**Point defects in crystals that contain silicon: change in volume per atom, density of states near the Fermi level and distance to the site's neighbours**

Here, 15 point defects in crystals that contain silicon are listed with their change in volume per atom, density of states near the Fermi level and distance to the site's neighbours. Each value was computed with LDA in GPAW.

| crystal | crystal structure | defect | change in volume (%) | DOS within 0.4 eV of the Fermi level (states/eV per atom) | mean distance to neighbours (Å) |
|---|---|---|---|---|---|
| NiSi | P2_13 | 25% Sn | 11.15 | 0.4 | 2.54 |
| TiSi | Cmmm | 25% Hf | 5.95 | 0.6 | 2.76 |
| WSi2 | I4/mmm | 25% Ga | 3.04 | 0.3 | 2.64 |
| TaSi2 | Fddd | 25% Zr | 2.53 | 0.3 | 2.87 |
| Ti2PtIrSi4 | Pm | 25% Hf, +1.5% biaxial strain in the (100) plane | 1.65 | 0.4 | 2.82 |
| Si3Ge2C | I-4m2 | 10% Sb | 1.60 | 0.2 | 2.49 |
| WMoSi3Ge | P4mm | 16.7% Zn, +2% biaxial strain in the (001) plane | 1.38 | 0.4 | 2.67 |
| W2Si3Ge | Aem2 | 16.7% Al | 1.27 | 0.2 | 2.64 |
| MoSiC2 | P6_3mc | 12.5% Nb | 0.71 | 0.4 | 2.08 |
| Ta2Si | I4/mcm | As-doped, cell of 24 atoms | 0.46 | 0.6 | 2.62 |
| NbSiC2 | P6_3mc | Ta-doped, cell of 32 atoms | 0.05 | 0.4 | 2.05 |
| Ta5Si3 | I4/mcm | 5% Nb | 0.05 | 0.4 | 2.53 |
| NiSi2 | fluorite | Mn-doped, cell of 24 atoms | -1.07 | 0.2 | 2.27 |
| Hf3Si3P8 | Imm2 | Ta-doped, cell of 28 atoms | -1.65 | 0.4 | 2.50 |
| Si2GeSn | P3m1 | C-doped, cell of 32 atoms | -3.57 | 0.1 | 2.16 |

The change in volume per atom and the distance to the site's neighbours seem to rise together. There may be exceptions to this. The trend does not hold for NiSi with 25% Sn and Ti2PtIrSi4 with 25% Hf. NiSi with 25% Sn has a change in volume per atom of 11.15 %, while Ti2PtIrSi4 with 25% Hf has 1.65 %. However, NiSi with 25% Sn has a distance to the site's neighbours of 2.54 Å, which is smaller than the 2.82 Å of Ti2PtIrSi4 with 25% Hf. Of all crystals in the table, NiSi with 25% Sn has the largest change in volume per atom, at 11.15 %. C-doped Si2GeSn has the smallest change in volume per atom, at -3.57 %.